### Table: density of states near the Fermi level, degree of spin polarisation near the Fermi level and maximum atomic spin moment of crystals that contain nickel

Calculated density of states near the Fermi level, degree of spin polarisation near the Fermi level and maximum atomic spin moment for 9 crystals that contain nickel are tabulated here. Method: PBE, program: FLEUR. Relaxation was done separately, with PBEsol, ahead of these calculations.

| crystal | DOS within 0.2 eV of the Fermi level (states/eV per atom) | degree of spin polarisation (%) | max. spin moment of an atom (μB) |
|---|---|---|---|
| CoNiPd2 (P2/m) | 1.32 | 77.14 | 1.980 |
| Fe3Ni (Fm-3m) | 1.16 | 62.16 | 2.681 |
| MnCoNiPt (Pmmm) | 1.09 | 32.92 | 2.898 |
| Fe2NiSi (F-43m) | 0.95 | 49.37 | 2.511 |
| Fe4Co5Ni (Cmmm) | 0.93 | 62.58 | 2.588 |
| Fe2Ni2Pt3Ir (Pmmm) | 0.83 | 19.07 | 3.099 |
| Fe4Ni3Pt (P4/mmm) | 0.63 | 34.55 | 2.675 |
| MnNi2P (Heusler) | 0.60 | 5.63 | 3.260 |
| CoNiO3 (R-3) | 0.40 | 95.83 | 0.841 |

- The degree of spin polarisation near the Fermi level is highest for CoNiO3 and lowest for MnNi2P, at 95.83 % and 5.63 %.
- As a rule, though not without exceptions, a crystal with a larger maximum atomic spin moment has a lower degree of spin polarisation near the Fermi level.
- Fe3Ni and Fe2NiSi run against this: Fe3Ni has the larger maximum atomic spin moment (2.681 μB against 2.511 μB), yet its degree of spin polarisation near the Fermi level is higher, 62.16 % against 49.37 %.